Crystals that contain vanadium: shear modulus, Fermi velocity and elastic constant C44

We calculate the shear modulus, Fermi velocity and elastic constant C44 of 16 crystals that contain vanadium with PBEsol, using Quantum ESPRESSO 7.5, and collect the values in the table below.

| crystal | shear modulus (GPa) | mean Fermi velocity (×10⁵ m/s) | C44 (GPa) |
|---|---|---|---|
| TaV2W (Heusler) | 60.22 | 4.86 | 47.3 |
| TaVN (P3m1) | 139.06 | 4.76 | 115.4 |
| TiV2W (Heusler) | 56.05 | 3.78 | 48.7 |
| HfVGe2 (P4/mmm) | 28.06 | 2.51 | 11.6 |
| VInFe2 (Heusler) | 90.38 | 1.48 | 90.1 |
| ZrVC2 (P4/mmm) | 181.83 | 4.07 | 162.7 |
| V2WMo (Heusler) | 71.12 | 6.37 | 50.4 |
| VH2 (fluorite) | 97.16 | 3.56 | 101.6 |
| VRh (P4/mmm) | 109.05 | 4.45 | 136.4 |
| VFe (CsCl type) | 61.83 | 2.81 | 77.5 |
| VMoC2 (P-3m1) | 203.20 | 3.16 | 253.2 |
| VP (NiAs type) | 114.48 | 2.49 | 237.4 |
| VGaNi2 (Heusler) | 40.33 | 2.29 | 119.0 |
| V2ReW (Heusler) | 124.81 | 7.01 | 107.8 |
| VSe (WC type) | 101.01 | 3.09 | 120.8 |
| TaVC2 (P4/mmm) | 228.22 | 5.34 | 187.1 |

TaVC2 has the highest shear modulus in the table, 228.22 GPa, and HfVGe2 has the lowest, 28.06 GPa. The table shows a general tendency for the shear modulus to increase along with the elastic constant C44, although not in every case. The tendency does not hold for VGaNi2 and VInFe2. With 119.0 GPa against 90.1 GPa, VGaNi2 has the higher elastic constant C44, yet its shear modulus is lower: 40.33 GPa against 90.38 GPa. The same happens for VRh and TaVN. Here VRh has the higher elastic constant C44 of the two, 136.4 GPa against 115.4 GPa for TaVN, and yet its shear modulus is lower, at 109.05 GPa compared with 139.06 GPa. For the crystals that contain carbon, 3 in number, the mean shear modulus is 204.42 GPa, while the remaining crystals average 84.12 GPa.